# The formation energy and mean nearest-neighbour distance of crystals that contain indium

In the table that follows, 13 crystals that contain indium are listed together with their formation energy and mean nearest-neighbour distance, as calculated with MACE-MPA-0 in MACE. The mean atomic mass is included for comparison. It is obtained from the formula rather than from the calculations. Calculations of this kind do not show whether all of these crystals can be made, and some of them exist only on paper.

| crystal | structure | formation energy (eV/atom) | mean nearest-neighbour distance (Å) | mean atomic mass (u) |
|---|---|---|---|---|
| Zr2InTlO6 | Amm2 | -2.39 | 2.0754 | 59.76 |
| Al2Ga3InN6 | P-4m2 | -0.71 | 1.9569 | 38.50 |
| GaInSe2 | I4/mcm | -0.51 | 2.6631 | 85.62 |
| YGa4InN6 | P3m1 | -0.48 | 2.0010 | 47.22 |
| AlIn2BN4 | I-4 | -0.44 | 1.7973 | 40.43 |
| InSe | Pnma | -0.42 | 2.7283 | 96.90 |
| Sc2In | P6_3/mmc | -0.38 | 3.0010 | 68.24 |
| GaInP2 | Pmn2_1 | -0.31 | 2.4311 | 61.62 |
| Li8AlGaIn4As2 | C2/m | -0.30 | 2.7443 | 47.58 |
| YGaIn2Sb4 | Pmm2 | -0.19 | 2.9932 | 109.41 |
| InNi2Sb | Immm | 0.03 | 2.6918 | 88.49 |
| Zn3In | Pmm2 | 0.09 | 2.7516 | 77.74 |
| InNi | R-3m | 0.10 | 2.6805 | 86.76 |

The mean nearest-neighbour distance and the mean atomic mass are broadly related in the same sense, a larger mean nearest-neighbour distance usually going with a higher mean atomic mass. An exception is provided by Sc2In and InSe. The mean nearest-neighbour distance is larger for Sc2In, at 3.0010 Å compared with 2.7283 Å, yet the mean atomic mass of Sc2In is lower, at 68.24 u compared with 96.90 u. The comparison of InSe with Li8AlGaIn4As2 is instructive. With a mean nearest-neighbour distance of 2.7283 Å and 2.7443 Å, respectively, the two are almost alike in this respect, but their mean atomic masses of 96.90 u and 47.58 u are clearly distinct. At one end of the range lies Sc2In, with a mean nearest-neighbour distance of 3.0010 Å, and at the other end lies AlIn2BN4, with a mean nearest-neighbour distance of 1.7973 Å.